## Computed volume per atom and maximum zone-centre phonon frequency without LO shift for crystals that contain carbon

We calculate the volume per atom and maximum zone-centre phonon frequency without LO shift of 13 crystals that contain carbon with PET-OMat-S, using UPET, and collect the values in the table below.

```
crystal      structure  volume per atom (Å³)  max. phonon at Γ, no LO shift (cm⁻¹)
SiC3              P3m1                   8.2                               1083.77
TiWCN             P2/m                  10.0                                752.91
LiMnC2O6           R32                  10.3                               1369.58
VCrSiC             R3m                  11.1                                709.91
ZrNbCN            P3m1                  11.8                                683.98
CrMoC2S2          P2/m                  13.4                                712.79
TiTaC             P3m1                  13.5                                613.67
SiGe2C3             Cm                  13.8                               1486.67
V2CdC2            P4mm                  15.1                                654.51
ZrSi3Ge3C          R3m                  19.0                                742.15
Sr3Hf3In2C2      P-4m2                  23.6                                587.89
Ge2Pb5C3           R3m                  24.1                                494.89
Ge2Sn3C           Imm2                  24.6                                580.68
```

Of all entries, SiGe2C3 reaches the highest maximum zone-centre phonon frequency without LO shift (1486.67 cm⁻¹), while Ge2Pb5C3 shows the lowest (494.89 cm⁻¹). Crystals with a larger volume per atom mostly have a lower maximum zone-centre phonon frequency without LO shift.

The tendency does not hold between SiGe2C3 and VCrSiC: the volume per atom is 13.8 Å³ for SiGe2C3 and 11.1 Å³ for VCrSiC, but the maximum zone-centre phonon frequency without LO shift is 1486.67 cm⁻¹ for SiGe2C3 and 709.91 cm⁻¹ for VCrSiC, so SiGe2C3 has the higher maximum zone-centre phonon frequency without LO shift. Among the 4 crystals that contain silicon, the mean maximum zone-centre phonon frequency without LO shift is 1005.62 cm⁻¹, against 716.77 cm⁻¹ for all other entries.